This table reports calculated bulk modulus, lattice parameter a and elastic constant C11 for 11 crystals of space group P-4m2 that contain phosphorus. The calculations were made with PET-OMAD-S in UPET.

| crystal | bulk modulus (GPa) | a (Å) | C11 (GPa) |
|---|---|---|---|
| Na2InAgP2 | 42.8 | 4.1985 | 91.3 |
| In4AsP3 | 62.3 | 4.1940 | 109.2 |
| Ga2SbP | 61.1 | 4.0691 | 115.8 |
| GaInAsP | 64.1 | 4.0675 | 116.0 |
| GaIn3P4 | 68.6 | 4.0720 | 119.0 |
| GaInP2 | 70.7 | 3.9893 | 124.2 |
| Ga2AsP | 71.4 | 3.9211 | 134.9 |
| Al2AsP | 76.1 | 3.9397 | 137.0 |
| Ga4AsP3 | 74.3 | 3.8843 | 140.4 |
| InBP2 | 99.8 | 3.5525 | 169.0 |
| AlBP2 | 111.3 | 3.4639 | 193.1 |

Where one crystal has a higher elastic constant C11 than another, its bulk modulus is in most cases higher too. Ga2SbP does not fit this tendency: its elastic constant C11 is higher than that of In4AsP3 (115.8 GPa against 109.2 GPa), yet its bulk modulus is lower (61.1 GPa against 62.3 GPa).